### Computed density of states near the Fermi level, distance to the site's neighbours and substitution energy of aluminium-doped crystals

For 6 aluminium-doped crystals, the density of states near the Fermi level, distance to the site's neighbours and substitution energy were calculated at the LDA level in the unnamed code. The results are tabulated below.

| crystal | crystal structure | defect | DOS within 0.4 eV of the Fermi level (states/eV per atom) | mean distance to neighbours (Å) | substitution energy (eV) |
|---|---|---|---|---|---|
| MnPt3 | Cu3Au type | Al-doped, cell of 32 atoms | 0.8 | 2.7194 | -1.95 |
| PtSn2 | fluorite | Al-doped, cell of 24 atoms | 0.3 | 2.6660 | -0.59 |
| VZn3 | Cu3Au type | Al-doped, cell of 32 atoms | 0.5 | 2.6378 | -0.53 |
| SiSn | Cm | Al-doped, cell of 32 atoms | 0.1 | 2.5926 | -0.09 |
| Co2B | I4/mcm | Al-doped, cell of 24 atoms | 1.1 | 2.2262 | 1.74 |
| FeCoNi2B4 | Pm | Al-doped, cell of 32 atoms | 0.4 | 2.1861 | 1.86 |

The upper end of the substitution energy range was 1.86 eV, for Al-doped FeCoNi2B4. The lower end was -1.95 eV, for Al-doped MnPt3. The order of the entries by substitution energy was the reverse of their order by distance to the site's neighbours throughout.

All defects were neutral, and their energies referred to atoms exchanged with the pure elements.